# Bulk modulus, shear modulus and elastic constant C13 in a set of crystals that contain selenium

Calculations with MACE-MPA-0, performed in MACE, provide the bulk modulus, shear modulus and elastic constant C13 of the 12 crystals that contain selenium tabulated below.

```
crystal	bulk modulus (GPa)	shear modulus (GPa)	C13 (GPa)
Ba3ZnP2Se (P4/mmm)	38.7	18.6	17.31
GeSb2Te2Se2 (R-3m)	44.1	11.4	37.92
Mg3Cd2Se2S3 (R3m)	48.5	16.1	31.57
Mg2CdSnSe4 (P4/mmm)	56.6	26.5	34.99
Zn2SeO (P-4m2)	80.3	28.0	66.94
HgSe (wurtzite)	39.8	12.6	26.50
Sr5TeSe4 (I4/m)	38.8	26.0	14.38
Cu4TeSe5 (I4/m)	75.9	27.0	47.86
InAuSe2 (P3m1)	28.8	4.3	11.56
Ca8MgCdSe10 (P3m1)	40.5	13.3	20.40
In2CuAsSe2 (I-4m2)	50.8	19.6	43.12
Mn2TeSe (P3m1)	38.6	13.7	27.17
```

Ordering the crystals by bulk modulus shows that the elastic constant C13 mostly follows. Those with a higher bulk modulus usually have a higher elastic constant C13. The trend does not hold for all pairs. The bulk modulus of Sr5TeSe4 is higher than that of Mn2TeSe (38.8 GPa against 38.6 GPa), but its elastic constant C13 is lower (14.38 GPa against 27.17 GPa). The crystals Zn2SeO and InAuSe2 mark the two ends of the range in elastic constant C13, with 66.94 GPa and 11.56 GPa, respectively.

These calculations do not establish that each of the crystals can be prepared, and some have so far been described only on paper.